# Crystals of space group P4/mmm: elastic constant C12 and shear modulus

Below are 16 crystals of space group P4/mmm with their elastic constant C12 and shear modulus, all computed with PBEsol using VASP.

| crystal | C12 (GPa) | shear modulus (GPa) |
|---|---|---|
| Mg4SiGe | 29 | 43.7 |
| Ti2TaAl5 | 113 | 82.8 |
| SrCaLi2H6 | 11 | 52.7 |
| Sr6SbPN2 | 19 | 41.1 |
| YInN2 | 80 | 107.9 |
| HgPbSe2 | 57 | 21.7 |
| NbRu2Mo | 232 | 81.3 |
| TiTaGe2 | 169 | 54.4 |
| BaPbBi2 | 32 | 19.3 |
| SrPdO2 | 139 | 61.2 |
| MgZr2N3Cl | 87 | 75.3 |
| InAlN2 | 65 | 136.7 |
| TaNbRu6 | 226 | 147.2 |
| BaSrAsCl | 35 | 21.6 |
| NbSF2 | 18 | 46.0 |
| TaWC2 | 351 | 216.6 |

Of all entries, TaWC2 reaches the highest shear modulus, 216.6 GPa, while BaPbBi2 has the lowest shear modulus, 19.3 GPa. A higher elastic constant C12 generally goes with a higher shear modulus here, though not in every case. The tendency fails for TiTaGe2 compared with InAlN2. Its elastic constant C12 is higher (169 GPa against 65 GPa), but its shear modulus is lower (54.4 GPa against 136.7 GPa). If the table is split, the 4 crystals that contain tantalum come to a mean shear modulus of 125.2 GPa, the rest to 59.0 GPa.